A comparison of band gap, effective electron mass and layer spacing in sheets that contain indium

This table reports calculated band gap, effective electron mass and layer spacing for 11 sheets that contain indium. All values come from PBE+D3(BJ) calculations performed in the unnamed code.

<table>
<tr><th>crystal</th><th>form</th><th>band gap (eV)</th><th>electron mass (mₑ)</th><th>layer spacing (Å)</th></tr>
<tr><td>In2TeSe</td><td>2 layers</td><td>0.78</td><td>0.141</td><td>8.4902</td></tr>
<tr><td>InTe</td><td>2 layers</td><td>0.97</td><td>0.324</td><td>8.7933</td></tr>
<tr><td>Ga3In3TeSe5</td><td>2 layers</td><td>1.11</td><td>0.148</td><td>8.2184</td></tr>
<tr><td>In2Se3</td><td>2 layers</td><td>0.86</td><td>0.157</td><td>7.0255</td></tr>
<tr><td>GaInTe2</td><td>3 layers</td><td>0.53</td><td>0.279</td><td>8.5870</td></tr>
<tr><td>InBiSe3</td><td>3 layers</td><td>0.56</td><td>0.339</td><td>9.3378</td></tr>
<tr><td>InBi2SbTe4S2</td><td>3 layers</td><td>0.40</td><td>0.136</td><td>9.6628</td></tr>
<tr><td>In6Se5S</td><td>2 layers</td><td>1.08</td><td>0.163</td><td>8.2859</td></tr>
<tr><td>GaIn3Se3S</td><td>2 layers</td><td>1.15</td><td>0.164</td><td>8.1750</td></tr>
<tr><td>In4TeSe2S</td><td>2 layers</td><td>0.96</td><td>0.167</td><td>8.4075</td></tr>
<tr><td>InS</td><td>5 layers</td><td>1.34</td><td>0.297</td><td>4.1024</td></tr>
</table>

In the majority of cases, the crystals of larger layer spacing are those of smaller band gap. An exception is In6Se5S. Its layer spacing (8.2859 Å) is larger than that of In2Se3 (7.0255 Å), yet its band gap, 1.08 eV, is larger than the 0.86 eV of In2Se3. Another departure is seen for InTe relative to In2TeSe, where a larger layer spacing of 8.7933 Å, against 8.4902 Å, is accompanied by a band gap that is larger (0.97 eV as opposed to 0.78 eV for In2TeSe).